Calculated maximum gap near the Fermi level and maximum atomic spin moment for 7 point defects in crystals that contain tellurium are given in the table. The calculations used LDA as implemented in GPAW 26.7.0.

| crystal | crystal structure | defect | max. gap near the Fermi level (eV) | max. spin moment of an atom (μB) |
|---|---|---|---|---|
| Ag2SiTeO6 | R3 | Bi-doped, cell of 40 atoms | 0.76 | 0.12 |
| BiSbTeSe2 | – | Bi-on-Te antisite (next to 4 Bi and 2 Sb), sheet, cell of 20 atoms | 0.52 | 0.14 |
| CdTe | wurtzite | 25% Mn, +1.6% biaxial strain in the (0001) plane | 0.20 | 4.11 |
| WTe2 | – | Sb-doped, sheet, cell of 36 atoms | 0.22 | 0.08 |
| Na2Zn3Te4 | P-43m | Na vacancy (site 1 of 2), cell of 35 atoms | 0.76 | 0.08 |
| Mg3MnTe4 | P-4m2 | H interstitial, cell of 33 atoms | 0.96 | 3.86 |
| Cs2TeCl6 | Fm-3m | Mo-doped, cell of 36 atoms | 0.99 | 1.48 |

Within this table, knowing the maximum atomic spin moment of a crystal tells one little about its maximum gap near the Fermi level. The largest maximum gap near the Fermi level in the table belongs to Mo-doped Cs2TeCl6 (0.99 eV), and the smallest to CdTe with 25% Mn (0.20 eV).